### Outward shift of the neighbours and maximum shift of a host atom of palladium vacancies

Listed here are 19 palladium vacancies with their outward shift of the neighbours and maximum shift of a host atom, all calculated at the PBEsol level using Quantum ESPRESSO.

| crystal | crystal structure | defect | mean outward shift of neighbours (Å) | max. shift of a host atom (Å) |
|---|---|---|---|---|
| PdF3 | R-3c | Pd vacancy, cell of 31 atoms | 0.204 | 0.21 |
| K2PdCl4 | P4/mmm | Pd vacancy, +0.75% biaxial strain in the (001) plane, cell of 27 atoms | 0.182 | 0.19 |
| KPd2O3 | R-3m | Pd vacancy (6-fold site), cell of 23 atoms | 0.144 | 0.46 |
| BaPd2 | cubic Laves | Pd vacancy, cell of 23 atoms | 0.029 | 0.05 |
| SrPd2 | cubic Laves | Pd vacancy, cell of 23 atoms | 0.008 | 0.03 |
| Y3Pd4 | R-3 | Pd vacancy (site 2 of 3), cell of 27 atoms | -0.024 | 0.06 |
| BaPd2As2 | P4/mmm | Pd vacancy, cell of 29 atoms | -0.025 | 0.07 |
| Pd2Si | I4/mmm | Pd vacancy, +1.5% biaxial strain in the (001) plane, cell of 23 atoms | -0.026 | 0.05 |
| PdTe | NiAs type | Pd vacancy, cell of 31 atoms | -0.028 | 0.11 |
| AuPd | R-3m | Pd vacancy, cell of 31 atoms | -0.029 | 0.05 |
| MgPd3 | Cu3Au type | Pd vacancy, cell of 31 atoms | -0.037 | 0.06 |
| AuPd3Sn2 | P-3m1 | Pd vacancy (14-fold site), cell of 35 atoms | -0.037 | 0.16 |
| Pd | fcc | Pd vacancy, cell of 26 atoms | -0.041 | 0.04 |
| CaPd2P2 | I4/mmm | Pd vacancy, cell of 24 atoms | -0.042 | 0.06 |
| TiPd3 | Cu3Au type | Pd vacancy, cell of 31 atoms | -0.045 | 0.05 |
| Li2CdPd | Heusler | Pd vacancy, cell of 31 atoms | -0.049 | 0.13 |
| PdPt | P4/mmm | Pd vacancy, −0.5% biaxial strain in the (001) plane, cell of 31 atoms | -0.056 | 0.08 |
| AlPd | CsCl type | Pd vacancy, cell of 31 atoms | -0.069 | 0.07 |
| PdPtSiGe | Pmn2_1 | Pd vacancy, cell of 31 atoms | -0.092 | 0.23 |

The values give no clear sign that maximum shift of a host atom and outward shift of the neighbours are connected in this set. The largest maximum shift of a host atom belongs to the Pd vacancy in KPd2O3 (0.46 Å), the smallest maximum shift of a host atom to the Pd vacancy in SrPd2 (0.03 Å).